Project table of crystals of space group P-6m2 that contain oxygen with density, volume per atom and band gap

This table holds the density, volume per atom and band gap for 13 crystals of space group P-6m2 that contain oxygen. None of it is measured: the numbers were computed with r2SCAN, using the unnamed code.

| crystal | density (g/cm³) | volume per atom (Å³) | band gap (eV) |
|---|---|---|---|
| ZnAl2PbO6 | 6.10 | 11.51 | 0.000 |
| Al2GaInO6 | 5.12 | 10.84 | 2.601 |
| In2CdSnO6 | 6.72 | 13.76 | 0.000 |
| Sc2GaInO6 | 5.13 | 11.99 | 2.945 |
| Y2ScAlO6 | 4.54 | 12.66 | 3.634 |
| LaScO3 | 4.13 | 18.64 | 1.955 |
| ZnIn2GeO6 | 6.46 | 11.93 | 0.000 |
| Sc2CdSnO6 | 5.25 | 13.19 | 0.000 |
| Al2CdSnO6 | 5.16 | 12.25 | 0.000 |
| SiGeO4 | 2.44 | 18.70 | 5.024 |
| LuSc2AlO6 | 5.39 | 11.94 | 4.011 |
| Sc2AlGaO6 | 4.40 | 10.67 | 3.866 |
| ScAlGa2O6 | 4.84 | 10.55 | 3.300 |

Of all the entries, In2CdSnO6 has the highest density, at 6.72 g/cm³, and SiGeO4 has the lowest, at 2.44 g/cm³. Where the band gap is larger, the density is usually lower. Take LuSc2AlO6 (band gap 4.011 eV, density 5.39 g/cm³) and LaScO3 (band gap 1.955 eV, density 4.13 g/cm³). The first has the larger band gap, but its density is higher, which goes against the trend.